## Crystals with the Heusler structure: computed shear modulus, Poisson's ratio and lattice parameter a

Below are the shear modulus, Poisson's ratio and lattice parameter a of 8 crystals with the Heusler structure. These were computed, not measured. We used MACE-MPA-0 as run in MACE 0.3.16.

| crystal | shear modulus (GPa) | Poisson's ratio | a (Å) |
|---|---|---|---|
| LiGa2Ag | 9.01 | 0.4200 | 6.46 |
| MnRh2Sn | 40.51 | 0.3976 | 6.30 |
| HfVMn2 | 65.45 | 0.3403 | 6.03 |
| TiAl2Ni | 58.56 | 0.3270 | 6.04 |
| LiCrRu2 | 68.59 | 0.3136 | 5.82 |
| BeFeCo2 | 93.72 | 0.2940 | 5.49 |
| Li2LaSn | 36.60 | 0.2162 | 7.00 |
| Ca2LiIn | 18.00 | 0.2113 | 7.76 |

A larger lattice parameter a generally went with a lower shear modulus. This was a tendency, not a strict rule. The tendency failed for Li2LaSn and LiGa2Ag. Li2LaSn had a larger lattice parameter a (7.00 Å against 6.46 Å). But its shear modulus of 36.60 GPa was higher than the 9.01 GPa of LiGa2Ag.